Results for single layers: density of states near the Fermi level and work function

Calculations with PBEsol in GPAW gave the density of states near the Fermi level and work function of the 9 single layers listed here.

```
crystal    DOS within 0.2 eV of the Fermi level (states/eV per atom)  work function (eV)
NbTeS                                                          1.131                5.10
Ru3Se4                                                         0.759                4.27
CrCoO4                                                         0.588                7.26
Ge2Bi2Te                                                       0.557                4.15
ZrRe2O8                                                        0.382                5.10
HfTaSe2S2                                                      0.335                5.05
TaSnTe2S2                                                      0.328                4.94
YCI                                                            0.278                4.48
Ti3Se2S4                                                       0.224                5.58
```

The calculated density of states near the Fermi level was highest for NbTeS (1.131 states/eV per atom) and lowest for Ti3Se2S4 (0.224 states/eV per atom). No clear relation between density of states near the Fermi level and work function was seen in this table.